### Table of estimated Vickers hardness, basal-plane thermal expansion coefficient at 300 K and elastic constant C44 for crystals that contain arsenic

This table collects calculated estimated Vickers hardness, basal-plane thermal expansion coefficient at 300 K and elastic constant C44 for 6 crystals that contain arsenic. The method throughout is PBEsol, and the program is VASP 6.6.1. The mean atomic mass needs no calculation of this kind, since it is fixed by the formula of each crystal.

```json
[
  {"crystal": "AlBAs2", "structure": "R3m", "mean atomic mass (u)": 46.9, "estimated Vickers hardness (GPa)": 9, "basal-plane thermal expansion coefficient at 300 K (×10⁻⁶/K)": 6, "C44 (GPa)": 50.93},
  {"crystal": "Al2BAs3", "structure": "P3m1", "mean atomic mass (u)": 48.3, "estimated Vickers hardness (GPa)": 7, "basal-plane thermal expansion coefficient at 300 K (×10⁻⁶/K)": 6, "C44 (GPa)": 40.09},
  {"crystal": "GaBAs2", "structure": "R3m", "mean atomic mass (u)": 57.6, "estimated Vickers hardness (GPa)": 10, "basal-plane thermal expansion coefficient at 300 K (×10⁻⁶/K)": 7, "C44 (GPa)": 58.39},
  {"crystal": "Al2GaAs3", "structure": "P3m1", "mean atomic mass (u)": 58.1, "estimated Vickers hardness (GPa)": 6, "basal-plane thermal expansion coefficient at 300 K (×10⁻⁶/K)": 4, "C44 (GPa)": 35.73},
  {"crystal": "Ga2BAs3", "structure": "P3m1", "mean atomic mass (u)": 62.5, "estimated Vickers hardness (GPa)": 8, "basal-plane thermal expansion coefficient at 300 K (×10⁻⁶/K)": 7, "C44 (GPa)": 47.76},
  {"crystal": "Ga4SbAs3", "structure": "P3m1", "mean atomic mass (u)": 78.2, "estimated Vickers hardness (GPa)": 6, "basal-plane thermal expansion coefficient at 300 K (×10⁻⁶/K)": 6, "C44 (GPa)": 30.87}
]
```

Broadly, the estimated Vickers hardness follows the elastic constant C44: a higher elastic constant C44 mostly goes with a higher estimated Vickers hardness. Among these crystals the elastic constant C44 is highest for GaBAs2 and lowest for Ga4SbAs3, with values of 58.39 GPa and 30.87 GPa.